The mean nearest-neighbour distance, density of states near the Fermi level and density of 13 crystals of space group P-3m1, calculated at the optB88-vdW level with SIESTA 5.4.2, are listed in the table. The values of the mean atomic mass are derived from the composition alone and are not results of the calculations.

| crystal | mean atomic mass (u) | mean nearest-neighbour distance (Å) | DOS within 0.2 eV of the Fermi level (states/eV per atom) | density (g/cm³) |
|---|---|---|---|---|
| WMoN2 | 77.0 | 2.190 | 0.47 | 12.464 |
| CrS2 | 38.7 | 2.363 | 0.64 | 3.684 |
| K2IrF6 | 42.7 | 2.140 | 0.74 | 4.987 |
| Ga2Ge2Te5 | 102.5 | 2.887 | 0.41 | 6.012 |
| CrSe2 | 70.0 | 2.517 | 0.59 | 5.550 |
| Ga2Ge2S5 | 49.4 | 2.562 | 0.08 | 4.104 |
| TiAl2Ru3 | 67.5 | 2.613 | 0.63 | 7.962 |
| Ga2Ge2Se5 | 75.5 | 2.695 | 0.13 | 5.409 |
| CrTe2 | 102.4 | 2.731 | 0.52 | 6.327 |
| TaMo3N4 | 65.6 | 2.184 | 0.39 | 10.487 |
| Al2CuRu3 | 70.1 | 2.582 | 1.14 | 8.584 |
| NbAl2Ru3 | 75.0 | 2.633 | 0.47 | 8.543 |
| WMo3N4 | 66.0 | 2.178 | 0.39 | 10.694 |

A clear connection between mean atomic mass and density of states near the Fermi level cannot be established from these data. The density of states near the Fermi level increases monotonically in the series Ga2Ge2S5 0.08 states/eV per atom, Ga2Ge2Se5 0.13 states/eV per atom, Ga2Ge2Te5 0.41 states/eV per atom, which differs only in one element taken from successive periods of the same group. Similar mean atomic masses are obtained for CrSe2 and Al2CuRu3 (70.0 u against 70.1 u), whereas their densities of states near the Fermi level are clearly distinct (0.59 states/eV per atom against 1.14 states/eV per atom).